# Calculated mean nearest-neighbour distance and work function of films with (0001) faces

Here we collect the mean nearest-neighbour distance and work function of 8 films with (0001) faces. The values come from calculations with revPBE, run in SIESTA.

```
crystal      crystal structure                     film  mean nearest-neighbour distance (Å)  work function (eV)
NaPb(0001)                   –  12 Å, Na at the surface                                 3.54                 2.2
LiPb(0001)                   –  12 Å, Li at the surface                                 3.15                 2.4
Pb(0001)                     –  12 Å, Pb at the surface                                 3.51                 3.4
InPb(0001)                   –  12 Å, In at the surface                                 3.54                 3.7
SnSb(0001)                   –   7 Å, Sn at the surface                                 2.94                 4.2
Ag2Au(0001)          CdI2 type                   14.5 Å                                 2.96                 4.4
CoCu2(0001)              P-3m1                   19.0 Å                                 2.54                 4.7
Rh(0001)                   hcp                   11.0 Å                                 2.69                 4.9
```

In this table, the work function of Rh(0001) is the largest, at 4.9 eV. That of NaPb(0001) is the smallest, at 2.2 eV. Crystals with a larger mean nearest-neighbour distance mostly have a smaller work function. InPb(0001) and LiPb(0001) break the pattern. The mean nearest-neighbour distance is 3.54 Å for InPb(0001) and 3.15 Å for LiPb(0001). The work function is 3.7 eV for InPb(0001) and 2.4 eV for LiPb(0001), so that of InPb(0001) is larger. With 3.54 Å and 3.51 Å, NaPb(0001) and Pb(0001) hardly differ in mean nearest-neighbour distance. In work function they clearly do, with 2.2 eV and 3.4 eV. Crystals that contain lead number 4. On average their work function is 2.9 eV, against 4.6 eV for the others.